## The density of states near the Fermi level and mean nearest-neighbour distance of crystals of space group Cmmm

What follows is a table of 8 crystals of space group Cmmm with their density of states near the Fermi level and mean nearest-neighbour distance, each value calculated with r2SCAN in VASP.

| crystal | DOS within 0.2 eV of the Fermi level (states/eV per atom) | mean nearest-neighbour distance (Å) |
|---|---|---|
| TaWSi4 | 0.224 | 2.648 |
| MnFe4Co3 | 0.436 | 2.456 |
| Al4CoCu2Pt | 0.218 | 2.528 |
| LiTi3O4 | 0.429 | 2.036 |
| Ni2PbO3 | 0.380 | 2.000 |
| HfTaNb2C4 | 0.311 | 2.243 |
| TiNbGe2 | 0.494 | 2.613 |
| BaCr3O4 | 0.248 | 2.100 |

No crystal in the table has a mean nearest-neighbour distance above that of TaWSi4, which is 2.648 Å, or below that of Ni2PbO3, which is 2.000 Å. Sorting the table by mean nearest-neighbour distance does not bring the density of states near the Fermi level into any recognisable order.